# Results for crystals that contain cadmium: mean nearest-neighbour distance and minimum direct gap

Listed below are 13 crystals that contain cadmium with their mean nearest-neighbour distance and minimum direct gap, as obtained from PBE+D3(BJ) calculations in VASP. The column for the mean atomic mass is derived from the chemical formula of each crystal.

| crystal | structure | mean atomic mass (u) | mean nearest-neighbour distance (Å) | minimum direct gap (eV) |
|---|---|---|---|---|
| CdCl2 | P4_2/nmc | 61.10 | 2.53 | 2.65 |
| ZnCdTe2 | P-4m2 | 108.25 | 2.69 | 0.88 |
| CdHgBr4 | P-4m2 | 105.44 | 2.65 | 1.70 |
| ZnCdH2F2 | Cmmm | 36.30 | 1.90 | 1.35 |
| Mg2ZnCdO4 | P4/mmm | 36.30 | 2.21 | 2.22 |
| CdI2 | R3m | 122.07 | 3.00 | 2.37 |
| ZrCdBr2O2 | P4mm | 65.91 | 2.44 | 1.34 |
| ZnCdSn2O4 | I4mm | 59.90 | 2.09 | 0.84 |
| MgZn2CdTe4 | P-4m2 | 97.23 | 2.69 | 1.25 |
| MgCdSn2O4 | Pm | 54.77 | 2.09 | 1.18 |
| ZnCdBr2Cl2 | Cm | 68.08 | 2.57 | 3.27 |
| CdHgI2Br2 | P-4m2 | 121.10 | 2.74 | 1.22 |
| CdHgS2 | R3m | 94.28 | 2.55 | 0.19 |

From these values, no systematic dependence of the minimum direct gap on the mean nearest-neighbour distance can be identified. At the upper end of the range of minimum direct gap lies ZnCdBr2Cl2 with 3.27 eV. At the lower end lies CdHgS2 with 0.19 eV.